**Minimum direct gaps across crystals with the zinc-blende structure**

Take 17 crystals with the zinc-blende structure. Their minimum direct gaps were worked out with LDA in Elk 10.4.9, and that is what the table shows. All crystal structures had been relaxed with PBE before these calculations were run. Keep in mind that the mean atomic mass is fixed by the formula and isn't calculated.

| crystal | minimum direct gap (eV) | mean atomic mass (u) |
|---|---|---|
| BN | 8.658 | 12.4 |
| AlN | 4.025 | 20.5 |
| BAs | 3.223 | 42.9 |
| AlP | 2.862 | 29.0 |
| GaN | 1.554 | 41.9 |
| AlAs | 1.548 | 51.0 |
| GaP | 1.367 | 50.3 |
| LaAs | 1.335 | 106.9 |
| SiGe | 1.082 | 50.4 |
| ZnTe | 0.840 | 96.5 |
| CdS | 0.771 | 72.2 |
| SnC | 0.635 | 65.4 |
| CdTe | 0.356 | 120.0 |
| CuBr | 0.242 | 71.7 |
| CdSe | 0.229 | 95.7 |
| HfC | 0.216 | 95.3 |
| SiSn | 0.193 | 73.4 |

Looking across the table, a higher mean atomic mass tends to come with a smaller minimum direct gap. The tendency does not hold for every pair. LaAs has the higher mean atomic mass (106.9 u against 71.7 u for CuBr), yet its minimum direct gap of 1.335 eV is larger than that of CuBr, at 0.242 eV. If you run down the column, BN has the largest minimum direct gap at 8.658 eV, and SiSn has the smallest at 0.193 eV. Take BN 8.658 eV, AlN 4.025 eV, GaN 1.554 eV: only one element changes, down its group, and the minimum direct gap drops steadily along the way. The 3 crystals that contain nitrogen have a mean minimum direct gap of 4.746 eV, while the others average 1.064 eV.